The table below lists the distance to the site's neighbours and density of states near the Fermi level of 11 point defects in crystals that contain sulfur, and every value in it was calculated with PBEsol in GPAW 26.7.0.

\begin{tabular}{lrrrr}
\hline
crystal & crystal structure & defect & mean distance to neighbours (Å) & DOS within 0.4 eV of the Fermi level (states/eV per atom) \\
\hline
CuS2 & Pa-3 & Cl-doped, cell of 24 atoms & 2.1357 & 0.47 \\
Ge3C2S2 & P3 & As-doped, cell of 28 atoms & 2.3816 & 0.07 \\
FeS & – & 25\% Au, sheet & 2.4282 & 0.78 \\
K2TiCuS4 & P-6m2 & Se-doped, cell of 32 atoms & 2.4670 & 0.46 \\
TaS2 & – & 14.3\% Nb, sheet & 2.4886 & 0.44 \\
Hf2S & P6\_3/mmc & Nb-doped, cell of 24 atoms & 2.5282 & 0.53 \\
TaMoS4 & – & 25\% Sb, sheet & 2.6099 & 0.32 \\
Ga2FeS4 & – & Sb-doped, sheet, cell of 28 atoms & 2.6409 & 0.38 \\
NiS2 & Pa-3 & 25\% Sn & 2.6858 & 0.68 \\
HfSnS4 & – & 12.5\% Cl, sheet & 2.7319 & 0.16 \\
NbSeS & – & 8.33\% Bi, sheet & 2.7957 & 0.55 \\
\hline
\end{tabular}

The distance to the site's neighbours and the density of states near the Fermi level do not seem to follow each other in any clear way for the crystals listed. Reading down the column, we find that the distance to the site's neighbours is largest for NbSeS with 8.33% Bi, at 2.7957 Å, and smallest for Cl-doped CuS2, at 2.1357 Å.